**Computed maximum atomic spin moment and gap between filled and empty levels for point defects in crystals that contain aluminium**

Calculations with r2SCAN in the unnamed code gave the maximum atomic spin moment and gap between filled and empty levels listed here for 12 point defects in crystals that contain aluminium. Structural relaxation had been done separately, with PBE.

```
crystal    crystal structure                                      defect  max. spin moment of an atom (μB)  gap between filled and empty levels (eV)
TaAlN2O                   Cc                Al vacancy, cell of 39 atoms                               0.6                                     0.000
Cr4AlCuS8              F-43m                Cr vacancy, cell of 27 atoms                               2.7                                     0.126
Al2O3                   C2/m                                    12.5% Ge                               0.2                                     0.399
Mg3AlGaO6                R3m                   N-doped, cell of 44 atoms                               0.6                                     1.658
Al2GaN3                   Cm                  Hg-doped, cell of 36 atoms                               0.2                                     0.000
AlInO3                   R3m           In interstitial, cell of 36 atoms                               0.1                                     0.287
AlGaIn2N4                I-4            N interstitial, cell of 33 atoms                               0.3                                     0.000
Al2GaInO6                 Cm  Al vacancy (6-fold site), cell of 29 atoms                               0.6                                     0.315
ScAlO3                   R32                   P-doped, cell of 40 atoms                               0.3                                     1.119
Al2InN3               Cmc2_1                   C-doped, cell of 36 atoms                               0.4                                     0.344
AlGaCu2O4              P-3m1                  Hg-doped, cell of 32 atoms                               0.2                                     0.028
AlGa2B2N5               Imm2                   C-doped, cell of 50 atoms                               0.3                                     1.026
```

The values showed no evident connection between maximum atomic spin moment and gap between filled and empty levels.